**Calculated minimum direct gap, formation energy and volume per atom of crystals of three elements**

For 17 crystals of three elements, the minimum direct gap, formation energy and volume per atom were computed with HSE06, using the unnamed code. The results are given in the table. The mean atomic mass in the table is not a result of the calculations. It follows directly from the formula.

| crystal | structure | minimum direct gap (eV) | formation energy (eV/atom) | volume per atom (Å³) | mean atomic mass (u) |
|---|---|---|---|---|---|
| Sc6TeO12 | R-3 | 5.571 | -3.22 | 11.32 | 31.02 |
| YNbO4 | I4_1/a | 5.744 | -3.31 | 12.31 | 40.97 |
| HgPbS2 | P-4m2 | 1.645 | -0.27 | 30.63 | 117.98 |
| CaSnO3 | R-3 | 5.145 | -2.30 | 13.35 | 41.36 |
| Ag3AsS4 | Pmn2_1 | 1.651 | -0.18 | 23.05 | 65.85 |
| SrCaO2 | P-3m1 | 4.790 | -2.74 | 15.29 | 39.92 |
| ZrHfO4 | Pc | 5.538 | -3.62 | 11.63 | 55.62 |
| Ag2SiSe3 | Cmc2_1 | 1.821 | -0.36 | 25.07 | 80.12 |
| Al2In3Sb5 | R3m | 0.868 | -0.24 | 32.71 | 100.72 |
| KNbO3 | P4mm | 3.906 | -2.59 | 12.97 | 36.00 |
| Nb6PbO16 | Amm2 | 3.559 | -2.61 | 12.87 | 44.37 |
| GeSnO4 | I4_1md | 3.149 | -1.64 | 10.66 | 42.56 |
| ScIn3N4 | P-43m | 2.083 | -0.37 | 15.18 | 55.68 |
| MgZnTe2 | I-42d | 2.696 | -0.82 | 31.35 | 86.22 |
| InAuO2 | P6_3/mmc | 2.495 | -1.00 | 14.74 | 85.95 |
| AlAuSe2 | I-42d | 1.146 | -0.60 | 24.28 | 95.47 |
| YCuO2 | R-3m | 4.027 | -2.54 | 15.33 | 46.11 |

The volume per atom is largest for Al2In3Sb5 (32.71 Å³) and smallest for GeSnO4 (10.66 Å³). Crystals with a larger volume per atom mostly have a higher mean atomic mass as well, though this is a tendency and not a strict rule. Compare SrCaO2 with ZrHfO4. Although SrCaO2 has the larger volume per atom (15.29 Å³ versus 11.63 Å³), its mean atomic mass of 39.92 u is lower than the 55.62 u of ZrHfO4. Averaged over the 10 crystals that contain oxygen, the volume per atom is 13.05 Å³. For the remaining crystals the mean is 26.04 Å³.